SevenNet was used with SevenNet-l3i5 to calculate the Poisson's ratio, bulk modulus and Debye temperature of 9 crystals that contain sulfur. The table gives the results.

| crystal | structure | Poisson's ratio | bulk modulus (GPa) | elastic Debye temperature (K) |
|---|---|---|---|---|
| AlGaIn2S6 | R3 | 0.361 | 81.11 | 298 |
| CaIrS3 | Cmcm | 0.348 | 85.90 | 282 |
| ZnPb5Se2S4 | C2/m | 0.214 | 20.60 | 157 |
| Mg2GaAgS4 | Pmn2_1 | 0.349 | 55.86 | 284 |
| Fe2TeS3 | Pm | 0.299 | 114.94 | 398 |
| Mg6Te4SeS | P3 | 0.324 | 35.27 | 215 |
| MgZnCd2S4 | P3m1 | 0.356 | 55.88 | 250 |
| Hf4SO7 | P1 | 0.297 | 132.37 | 365 |
| Zr2S3O | Pmc2_1 | 0.308 | 115.78 | 418 |

- Crystals with a higher Debye temperature mostly have a higher bulk modulus as well.
- AlGaIn2S6 and CaIrS3 break the tendency. With 298 K, the Debye temperature of AlGaIn2S6 is higher than the 282 K of CaIrS3. Its bulk modulus, 81.11 GPa, is lower than the 85.90 GPa of CaIrS3.
- The bulk modulus is highest for Hf4SO7 and lowest for ZnPb5Se2S4. The values are 132.37 GPa and 20.60 GPa.